Crystals that contain iron and their product of resistivity and mean free path, Drude plasma energy and formation energy

Listed here are 6 crystals that contain iron together with their product of resistivity and mean free path, Drude plasma energy and formation energy, each value having been calculated at the PBEsol level in VASP.

| crystal | resistivity × mean free path (×10⁻¹⁶ Ω m²) | Drude plasma energy (eV) | formation energy (eV/atom) |
|---|---|---|---|
| Fe2CoNi (I4/mmm) | 6.39 | 5.9 | 0.006 |
| Fe2CoPt (I4/mmm) | 6.60 | 5.9 | -0.073 |
| FeRh (CsCl type) | 7.41 | 5.9 | 0.034 |
| Fe2PdPt (Cmmm) | 8.19 | 6.1 | -0.129 |
| LiFePt2 (P4/mmm) | 8.25 | 6.0 | -0.303 |
| FeW (P4/mmm) | 9.94 | 4.5 | 0.097 |

As a rule, those crystals whose Drude plasma energy is higher have a formation energy that is lower. An exception is Fe2PdPt compared with LiFePt2. Its Drude plasma energy is higher: 6.1 eV versus 6.0 eV. Its formation energy is higher: -0.129 eV/atom versus -0.303 eV/atom. For the 3 crystals that contain platinum, the formation energy averages -0.168 eV/atom. The other crystals have a mean value of 0.046 eV/atom.